Listed are 11 point defects in crystals that contain platinum with their change in volume per atom and distance to the site's neighbours, all computed at the PET-MAD-S 1.6 level in UPET 0.3.1.

| crystal | crystal structure | defect | change in volume (%) | mean distance to neighbours (Å) |
|---|---|---|---|---|
| Cu4Ag3Pt | Pmm2 | 12.5% Pd | 1.8 | 2.72 |
| Rb2Pt3S4 | Fmmm | Cs-doped, cell of 36 atoms | 1.1 | 3.86 |
| TiPt8 | I4/mmm | 6.25% Au | 0.8 | 2.82 |
| Ti2NiPtSi2 | Pmn2_1 | Ag-doped, cell of 24 atoms | 0.7 | 2.74 |
| SrPtAs | P6_3/mmc | Ga-doped, cell of 24 atoms | 0.3 | 2.47 |
| PtIr3 | Pmmn | 12.5% Au | 0.3 | 2.77 |
| PtSi | Pnma | 6.25% Ga | 0.2 | 2.67 |
| Pt4Si3Ge | Pm | 8.33% Zn | −0.1 | 2.69 |
| Ga2Pt | I4/mmm | 12.5% Zn, −0.8% biaxial strain in the (001) plane | −0.2 | 2.58 |
| YPt2Ge2 | Cmme | Zn-doped, cell of 30 atoms | −0.4 | 2.54 |
| In2Pt | antifluorite | 2.5% Ga | −0.5 | 2.66 |

The distance to the site's neighbours is largest for Cs-doped Rb2Pt3S4 and smallest for Ga-doped SrPtAs, at 3.86 Å and 2.47 Å. Where the change in volume per atom is larger, the distance to the site's neighbours is mostly larger as well. Ga-doped SrPtAs and In2Pt with 2.5% Ga run against the tendency. Ga-doped SrPtAs has the larger change in volume per atom, 0.3 % against −0.5 %, yet the smaller distance to the site's neighbours, 2.47 Å against 2.66 Å. Likewise, the change in volume per atom of Cu4Ag3Pt with 12.5% Pd is larger than that of TiPt8 with 6.25% Au (1.8 % against 0.8 %), while its distance to the site's neighbours is smaller (2.72 Å against 2.82 Å).